### Table of density, bulk modulus and Young's modulus for crystals that contain cobalt

This table covers 7 crystals that contain cobalt. It gives their density, bulk modulus and Young's modulus, calculated with PET-OMat-S. The program was UPET. The mass column needs no calculation. The formula fixes it.

\begin{tabular}{lrrrr}
\hline
crystal & mean atomic mass (u) & density (g/cm³) & bulk modulus (GPa) & Young's modulus (GPa) \\
\hline
Co2AuSn (P4/mmm) & 108.39 & 12.255 & 143.2 & 162 \\
CoPd5Ge3 (Amm2) & 89.88 & 10.034 & 152.2 & 110 \\
MnCoNi3Pd3 (P4mm) & 76.15 & 9.772 & 152.7 & 188 \\
CoCuAg4Sn2 (Pm) & 98.92 & 9.326 & 81.8 & 53 \\
Fe3Co3Pd (R3) & 64.39 & 8.918 & 156.3 & 125 \\
FeCoNi (C2/m) & 57.82 & 8.653 & 168.8 & 206 \\
Mn3Co2Ni (Cmmm) & 56.90 & 7.922 & 160.9 & 208 \\
\hline
\end{tabular}

The highest Young's modulus belongs to Mn3Co2Ni, at 208 GPa. The lowest Young's modulus belongs to CoCuAg4Sn2, at 53 GPa. There is a positive tendency. Where the bulk modulus is higher, the Young's modulus is mostly higher too.

Not every pair fits. For CoPd5Ge3 the bulk modulus is 152.2 GPa and the Young's modulus is 110 GPa. For Co2AuSn they are 143.2 GPa and 162 GPa. The Young's modulus of CoPd5Ge3 is lower, although its bulk modulus is higher. Split the table. The 3 crystals that contain nickel average 201 GPa in Young's modulus. The others average 112 GPa.